Crystals that contain silver: calculated elastic constant C11, shear modulus and maximum zone-centre phonon frequency without LO shift

The following values of elastic constant C11, shear modulus and maximum zone-centre phonon frequency without LO shift were obtained from LDA calculations in GPAW 26.7.0 for 6 crystals that contain silver.

\begin{tabular}{lrrrr}
\hline
crystal & structure & C11 (GPa) & shear modulus (GPa) & max. phonon at Γ, no LO shift (cm⁻¹) \\
\hline
Ni2AgSn & Heusler & 187 & 36.81 & 216.0 \\
Li3Ag & Fm-3m & 34 & 8.70 & 375.6 \\
LiMgAgSn & F-43m & 72 & 20.94 & 308.6 \\
ScGaAg2 & Heusler & 124 & 22.88 & 225.8 \\
CuAgSn & I4/mmm & 136 & 22.44 & 188.9 \\
Li2AlAg & Heusler & 62 & 23.87 & 422.9 \\
\hline
\end{tabular}

- On the whole, a higher maximum zone-centre phonon frequency without LO shift goes together with a lower elastic constant C11 in this table.
- One exception concerns Ni2AgSn and CuAgSn. The maximum zone-centre phonon frequency without LO shift is higher for Ni2AgSn (216.0 cm⁻¹) than for CuAgSn (188.9 cm⁻¹), while the elastic constant C11 of Ni2AgSn, at 187 GPa, is higher than that of CuAgSn, at 136 GPa.
- The maximum zone-centre phonon frequency without LO shift ranges from 188.9 cm⁻¹ for CuAgSn to 422.9 cm⁻¹ for Li2AlAg.